For 15 crystals that contain germanium, the table gives the mean nearest-neighbour distance, Young's modulus, elastic constant C11 and density. These are calculated values, obtained with GFN1-xTB in tblite.

\begin{tabular}{lrrrrr}
\hline
crystal & structure & mean nearest-neighbour distance (Å) & Young's modulus (GPa) & C11 (GPa) & density (g/cm³) \\
\hline
Si2Ge4SnPb & P3m1 & 2.5115 & 42.18 & 74 & 5.2 \\
Ge3C & P-6m2 & 2.1442 & 51.47 & 83 & 5.1 \\
Si3Ge6Sn5 & R3m & 2.5212 & 51.11 & 84 & 4.9 \\
SiGe4Sn5 & R3m & 2.5697 & 50.60 & 86 & 5.3 \\
Ge7Pb & P3m1 & 2.5260 & 61.82 & 91 & 5.7 \\
SiGeSn3 & R3m & 2.5865 & 51.14 & 92 & 5.2 \\
Si3Ge5Sn2 & R3m & 2.4727 & 78.97 & 112 & 4.5 \\
Si8Ge3Sn & P3m1 & 2.4434 & 90.07 & 122 & 3.3 \\
Si3Ge7 & R3m & 2.4761 & 95.60 & 128 & 4.2 \\
Si6Ge7Sn & R3 & 2.4661 & 95.89 & 131 & 4.0 \\
SiGe & wurtzite & 2.4652 & 97.34 & 133 & 3.6 \\
Si3Ge3PbC & P3m1 & 2.2848 & 96.16 & 140 & 5.0 \\
TaSi3Ge3C & P3m1 & 2.2384 & 95.02 & 143 & 5.4 \\
ZrSi3Ge3C & P3m1 & 2.2725 & 78.19 & 145 & 4.0 \\
GeC3 & P-4m2 & 1.7155 & 490.56 & 554 & 5.2 \\
\hline
\end{tabular}

- The Young's modulus mostly follows the elastic constant C11. Crystals whose elastic constant C11 is higher generally show a higher Young's modulus.
- There are exceptions, ZrSi3Ge3C among them. Its elastic constant C11 (145 GPa) is higher than that of Si3Ge7 (128 GPa), while its Young's modulus (78.19 GPa) is lower than that of Si3Ge7 (95.60 GPa).
- The elastic constant C11 spans a range from 74 GPa for Si2Ge4SnPb up to 554 GPa for GeC3, which mark the lowest and highest values in the set.
- Averaged over the 12 crystals that contain silicon, the elastic constant C11 is 116 GPa, compared with 243 GPa for the rest.